Crystals that contain strontium and their volume per atom, formation energy and band gap

We calculated the volume per atom, formation energy and band gap of 12 crystals that contain strontium with rSCAN, using GPAW, and the results are listed below. The mean atomic mass column is not computed by the method. It is fixed by the formula of each crystal.

```
crystal            structure  mean atomic mass (u)  volume per atom (Å³)  formation energy (eV/atom)  band gap (eV)
SrTiAl2O6                R32                 28.54                10.094                       -3.06          2.165
SrZrAl2O6              I-42m                 32.88                10.139                       -3.30          3.282
SrTiO3      cubic perovskite                 36.70                11.933                       -3.44          2.265
SrAl2B2O7                R32                 22.93                13.957                       -3.06          5.256
SrAg2S2                P-3m1                 73.50                22.319                       -1.06          1.226
SrRhAs              P6_3/mmc                 88.48                23.237                       -0.91          0.000
SrIrAs              P6_3/mmc                118.25                23.286                       -0.78          0.000
SrPdAs              P6_3/mmc                 89.65                23.789                       -1.06          0.000
SrPtAs              P6_3/mmc                119.21                23.793                       -1.13          0.000
SrAl2B2S7                R32                 32.30                26.718                       -1.07          2.792
SrMg3                  Fm-3m                 40.13                28.480                       -0.02          0.000
SrAl2B2Se7               R32                 59.67                31.249                       -0.75          2.245
```

On the whole, a higher mean atomic mass goes with a smaller band gap in this table. Expect some exceptions. Compare SrZrAl2O6 with SrTiAl2O6: SrZrAl2O6 has a higher mean atomic mass (32.88 u versus 28.54 u), and still its band gap of 3.282 eV is larger than the 2.165 eV of SrTiAl2O6. Here is a clean group trend in band gap, decreasing at every step: SrAl2B2O7 5.256 eV, SrAl2B2S7 2.792 eV, SrAl2B2Se7 2.245 eV.

Some of these crystals exist only on paper, and calculations of this kind do not show whether they can be made.